**Crystals that contain phosphorus, effective hole mass and band gap**

Listed below are the effective hole mass and band gap of 9 crystals that contain phosphorus, as calculated with PBEsol in GPAW. The structures used here come from an earlier relaxation with r2SCAN. The mean atomic mass in the table is not a calculated result. It follows directly from the formula.

| crystal | mean atomic mass (u) | hole mass (mₑ) | band gap (eV) |
|---|---|---|---|
| AlIn7P8 (P-42m) | 67 | 0.152 | 0.79 |
| Al2Ga2SbAs2P (Aem2) | 62 | 0.163 | 0.68 |
| GaInP2 (Pmn2_1) | 62 | 0.168 | 0.95 |
| Al2Ga2SbAs2P (Ama2) | 62 | 0.171 | 0.70 |
| Al2Ga4As3P3 (P1) | 54 | 0.241 | 1.27 |
| Be2SiSnP4 (I-4) | 36 | 0.257 | 0.89 |
| CaSiP2 (I-42d) | 33 | 0.392 | 1.27 |
| CaMgSi2P4 (I-4) | 31 | 0.459 | 1.21 |
| NaPSe2 (C2/m) | 53 | 1.471 | 0.48 |

The effective hole mass is largest for NaPSe2 (1.471 mₑ) and smallest for AlIn7P8 (0.152 mₑ). Crystals with a higher mean atomic mass mostly have a smaller effective hole mass. This does not hold for NaPSe2 and CaSiP2. The mean atomic mass of NaPSe2 is higher (53 u against 33 u), but its effective hole mass of 1.471 mₑ is larger than the 0.392 mₑ of CaSiP2.